# Survey of effective electron mass and effective hole mass in crystals that contain sulfur

Calculations with PBE+D3 in VASP gave the effective electron mass and effective hole mass of the 8 crystals that contain sulfur shown below.

| crystal | structure | electron mass (mₑ) | hole mass (mₑ) |
|---|---|---|---|
| In2SeS | P-6m2 | 0.10 | 0.17 |
| CdS | P6_3mc | 0.12 | 0.31 |
| ZnS | P6_3mc | 0.18 | 0.40 |
| BiHS | P4/nmm | 0.17 | 0.49 |
| SrS | rock salt | 0.42 | 0.53 |
| Li2GePbS4 | I-4 | 0.93 | 0.97 |
| Na2S | antifluorite | 0.29 | 0.99 |
| SiGeS4 | I-4 | 0.79 | 1.26 |

The effective hole mass and the effective electron mass broadly increase together across the table. The trend does not hold for BiHS against ZnS. Although BiHS has a larger effective hole mass, 0.49 mₑ compared with 0.40 mₑ, its effective electron mass of 0.17 mₑ is smaller than the 0.18 mₑ of ZnS.